# Linear thermal expansion coefficient at 300 K and shear modulus of crystals of space group P4/mmm

This entry gives linear thermal expansion coefficient at 300 K and shear modulus for 12 crystals of space group P4/mmm. The values come from PBEsol calculations in Quantum ESPRESSO 7.5.

```
crystal	linear thermal expansion at 300 K (×10⁻⁶/K)	shear modulus (GPa)
ScTiN2	7.40	192.99
ScHfN2	6.13	190.48
ScZrN2	6.31	179.60
ZrTiC2	6.25	174.17
ScAlIr2	7.92	97.62
TiZnIr2	7.76	91.45
LaScP2	13.26	51.10
La2PTe	11.00	38.30
La2TeS	12.75	31.65
Sr2TeS	19.26	26.59
K2BrCl	38.97	9.11
RbKCl2	37.98	9.10
```

For linear thermal expansion coefficient at 300 K, the top value is 38.97 ×10⁻⁶/K, for K2BrCl. The bottom value is 6.13 ×10⁻⁶/K, for ScHfN2. The shear modulus mostly runs against the linear thermal expansion coefficient at 300 K. A larger linear thermal expansion coefficient at 300 K tends to mean a lower shear modulus. An example that breaks the trend is ScTiN2, whose linear thermal expansion coefficient at 300 K of 7.40 ×10⁻⁶/K is larger than the 6.25 ×10⁻⁶/K of ZrTiC2, but whose shear modulus of 192.99 GPa is higher than the 174.17 GPa of ZrTiC2. For ScTiN2 7.40 ×10⁻⁶/K, ScZrN2 6.31 ×10⁻⁶/K, ScHfN2 6.13 ×10⁻⁶/K, only one element differs, going down its group. Each step lowers the linear thermal expansion coefficient at 300 K.